Table of computed lattice parameter a, density of states near the Fermi level, band gap and lattice parameter b for crystals of space group C222 that contain tin

The table lists the lattice parameter a, density of states near the Fermi level, band gap and lattice parameter b of 6 crystals of space group C222 that contain tin. We calculate all values with PBE in Quantum ESPRESSO 7.5.

| crystal | a (Å) | DOS within 0.2 eV of the Fermi level (states/eV per atom) | band gap (eV) | b (Å) |
|---|---|---|---|---|
| CuPdSn8 | 6.489 | 0.423 | 0.0 | 11.817 |
| AgPdSn8 | 6.617 | 0.448 | 0.0 | 11.851 |
| AuPdSn8 | 6.625 | 0.440 | 0.0 | 11.779 |
| CuAuSn8 | 6.646 | 0.446 | 0.0 | 11.709 |
| NiAuSn8 | 6.524 | 0.424 | 0.0 | 11.654 |
| PdPtSn8 | 6.546 | 0.358 | 0.0 | 11.648 |

A larger lattice parameter a mostly goes with a higher density of states near the Fermi level in this set. Compared with AgPdSn8, AuPdSn8 has a larger lattice parameter a (6.625 Å against 6.617 Å), yet a lower density of states near the Fermi level (0.440 states/eV per atom against 0.448 states/eV per atom), contrary to the trend. Of all entries, CuAuSn8 shows the largest lattice parameter a, at 6.646 Å, while CuPdSn8 shows the smallest lattice parameter a, at 6.489 Å.